### Computed effective hole mass, band gap and density for crystals that contain nitrogen

This table collects r2SCAN results for the effective hole mass, band gap and density of 10 crystals that contain nitrogen. I performed the calculations with the unnamed plane-wave code. The column of mean atomic masses reflects only the composition given by each formula, not the calculations. The calculations say nothing about whether each of these crystals can be produced, and some have so far only been described on paper.

```
crystal               hole mass (mₑ)  mean atomic mass (u)  band gap (eV)  density (g/cm³)
Y3Al2GaIn2N8 (Cm)                1.4                    46           1.73             6.24
Zn4SiGe3N8 (P1)                  1.2                    39           2.43             5.52
Sc3Al3GaB5N12 (P31m)             1.0                    21           2.56             3.72
Y3AlInN5 (Imm2)                  0.5                    48           1.35             6.03
LaTiNO2 (Pmma)                   0.5                    47           1.14             6.29
Sc3AlN4 (Pm)                     0.4                    27           1.37             3.59
Sc7AlN8 (Fmm2)                   0.4                    28           0.98             3.64
Sc3AlGaN5 (Cmcm)                 0.3                    30           0.76             4.77
GaIn2B3P3N3 (P31m)               0.3                    39           0.31             4.91
Sc4AlGa2InN8 (P2/m)              0.3                    36           1.33             5.49
```

I observe a tendency for the band gap to increase along with the effective hole mass, with some exceptions. An exception: Y3Al2GaIn2N8 has a larger effective hole mass than Sc3Al3GaB5N12 (1.4 mₑ against 1.0 mₑ), yet its band gap of 1.73 eV is smaller than the 2.56 eV of Sc3Al3GaB5N12.